In the following table, 7 crystals of the WC type are compared by their densities, as calculated with PBE+D4 in VASP. Unlike the other columns, the mean atomic mass is derived from the formula rather than from the calculations.

| crystal | mean atomic mass (u) | density (g/cm³) |
|---|---|---|
| AlSn | 73 | 5.0 |
| PbS | 120 | 7.6 |
| TiC | 30 | 4.7 |
| NbTe | 110 | 8.7 |
| TaS | 107 | 11.6 |
| ZnRe | 126 | 14.7 |
| CoO | 37 | 6.7 |

Across the table, the density is usually higher where the mean atomic mass is higher. Compared with TaS, PbS has a higher mean atomic mass (120 u versus 107 u) but a lower density (7.6 g/cm³ versus 11.6 g/cm³), contrary to the general pattern. Volume per atom explains why PbS is less dense than TaS even with heavier atoms. The values are 26.3 Å³ for PbS and 15.2 Å³ for TaS. At 14.7 g/cm³, ZnRe has the highest density in the table, and TiC, at 4.7 g/cm³, has the lowest.